The table lists the Fermi velocity and density of states near the Fermi level of 8 crystals that contain molybdenum, calculated with AM05 in SIESTA 5.4.2. The calculations start from structures previously relaxed with PBEsol. Unlike the other columns, the mean atomic mass is derived from the formula rather than calculated.

```
crystal	structure	mean atomic mass (u)	mean Fermi velocity (×10⁵ m/s)	DOS within 0.2 eV of the Fermi level (states/eV per atom)
TaW2Mo	P2/m	161.15	7.807	0.37
NaMoSO	R3m	41.75	4.510	0.40
W2Mo	CdI2 type	154.54	7.986	0.49
NbMo	Cmmm	94.43	7.956	0.60
TiRu2Mo	P4/mmm	86.49	4.404	0.74
VMoN2	P4/mmm	43.73	3.989	0.81
AlNiCuMo	Pmmm	61.29	2.557	1.04
Co2MoSi	Heusler	60.48	1.771	1.70
```

- Of the crystals in the table, W2Mo has the highest Fermi velocity (7.986 ×10⁵ m/s) and Co2MoSi the lowest Fermi velocity (1.771 ×10⁵ m/s).
- Crystals with a higher Fermi velocity tend to have a lower density of states near the Fermi level.
- W2Mo departs from this trend. Its Fermi velocity is higher than that of TaW2Mo (7.986 ×10⁵ m/s against 7.807 ×10⁵ m/s), yet its density of states near the Fermi level is higher (0.49 states/eV per atom against 0.37 states/eV per atom).